We calculated the change in volume per atom, substitution energy and density of states near the Fermi level of 9 antimony-doped crystals with PBE in GPAW. The results are collected in the table below.

```
crystal,crystal structure,defect,change in volume (%),substitution energy (eV),DOS within 0.4 eV of the Fermi level (states/eV per atom)
NbC,zinc blende,"Sb-doped, cell of 32 atoms",0.9,3.34,0.5
Si2GeC,Pmm2,"Sb-doped, cell of 32 atoms",2.3,1.37,0.1
Si3Ge3C2,P3m1,"Sb-doped, cell of 32 atoms",2.1,1.21,0.2
GeSn2C,P3m1,"Sb-doped, cell of 36 atoms",1.7,0.61,0.3
Pt3SiGe,Cmcm,"Sb-doped, cell of 30 atoms",1.7,0.61,0.3
Li2Mg3As2S,P4/mmm,"Sb-doped, cell of 32 atoms",2.2,0.55,0.2
GeSn,P3m1,"Sb-doped, cell of 24 atoms",2.4,0.08,0.2
PdSe2,Pa-3,"Sb-doped, cell of 24 atoms",0.9,-0.35,0.6
Si4Ge3C,Amm2,"Sb-doped, cell of 32 atoms",2.1,-0.38,0.1
```

Sb-doped NbC has the highest substitution energy, 3.34 eV. Sb-doped Si4Ge3C has the lowest, −0.38 eV. Knowing the substitution energy of a crystal in this table does not tell us much about its change in volume per atom. The mean substitution energy is 1.23 eV for the 5 crystals that contain carbon and 0.22 eV for the crystals that do not.